**Computed Debye temperature and mean nearest-neighbour distance, crystals of space group P4/nmm**

The table below gives calculated Debye temperature and mean nearest-neighbour distance for 16 crystals of space group P4/nmm, obtained with SevenNet-l3i5 as implemented in SevenNet.

| crystal | elastic Debye temperature (K) | mean nearest-neighbour distance (Å) |
|---|---|---|
| MgZn2SiO5 | 520.2 | 1.820 |
| ReMoO6 | 493.8 | 1.845 |
| MgCdO2 | 453.1 | 2.138 |
| ZrTiC2 | 760.8 | 2.196 |
| ScHfN2 | 545.4 | 2.216 |
| ZrNbC2 | 673.6 | 2.256 |
| NiIrGe | 233.0 | 2.380 |
| ThNi2P2 | 341.1 | 2.459 |
| SrAlP | 289.9 | 2.523 |
| LaZnSbO | 192.7 | 2.581 |
| ThSO | 323.2 | 2.600 |
| LiAlSi | 365.6 | 2.642 |
| Mg2TeSe | 270.6 | 2.717 |
| ThTeO | 229.6 | 2.723 |
| ThBiSe | 144.4 | 3.039 |
| ThAsTe | 182.0 | 3.121 |

Of the crystals listed, ThBiSe has the lowest Debye temperature (144.4 K) and ZrTiC2 the highest (760.8 K). Sorting the table by Debye temperature shows that the mean nearest-neighbour distance is mostly smaller where the Debye temperature is higher, though not in every case.

LiAlSi and NiIrGe go against this tendency. The Debye temperature of LiAlSi is higher (365.6 K compared with 233.0 K), but its mean nearest-neighbour distance, at 2.642 Å, is larger than the 2.380 Å of NiIrGe. The mean Debye temperature is 244.1 K for the 5 crystals that contain thorium and 436.2 K for those that do not.